Here we compare 8 crystals of three elements. We calculate their effective electron masses with LDA, using GPAW. rVV10 supplies the relaxed structures on which these calculations rest. We obtain the mean atomic mass from the formula alone, not from the calculations.

```
crystal    structure  mean atomic mass (u)  electron mass (mₑ)
Al2PN          P-6m2                  24.7               0.172
PtSe2O5         C2/c                  54.1               1.578
WMo3S8         P-6m2                  60.7               0.675
Sn3Se2S4       P-3m1                  71.4               0.334
WMo3Se8        P-6m2                  92.0               0.619
Sc2Ge2Te5      P-3m1                  97.0               0.510
Y2Ge2Te5       P-3m1                 106.8               0.170
WMo3Te8        P-6m2                 124.4               0.542
```

The effective electron mass ranges from 0.170 mₑ for Y2Ge2Te5 to 1.578 mₑ for PtSe2O5. The effective electron mass does not follow the mean atomic mass in any clear way across these crystals. Each step down the group lowers the effective electron mass: WMo3S8 0.675 mₑ, WMo3Se8 0.619 mₑ, WMo3Te8 0.542 mₑ. Splitting the table, we find a mean effective electron mass of 0.844 mₑ among the 3 crystals that contain selenium and 0.414 mₑ among the remaining ones.